Summary of band gap, work function and mean nearest-neighbour distance for single layers

Calculated values of band gap, work function and mean nearest-neighbour distance are given below for 16 single layers. All calculations used rev-vdW-DF2 and were run in VASP.

```
crystal	band gap (eV)	work function (eV)	mean nearest-neighbour distance (Å)
C	0.000	4.396	1.423
NbWS4	0.000	6.059	2.427
HfMoS4	0.000	6.351	2.453
FeNiCl4	0.000	5.863	2.407
CoMoSe2S2	0.000	5.116	2.342
NbBiCl	0.000	4.064	2.707
SiGe2	0.000	4.518	2.706
NbWTe4	0.000	5.154	2.749
PdBr2	0.000	5.610	2.637
Ti2PTe2	0.000	5.133	2.595
VClO	0.000	5.364	2.083
CoBi2Se4	0.000	4.766	2.701
TaTe2	0.000	5.003	2.754
FeBi2Se4	0.000	5.088	2.765
CoC2S2N2	0.000	4.833	1.406
HfTeS	0.000	5.059	2.644
```

At the top of the range for mean nearest-neighbour distance is FeBi2Se4, with 2.765 Å. At the bottom is CoC2S2N2, with 1.406 Å. In this table there is no clear relationship between mean nearest-neighbour distance and work function.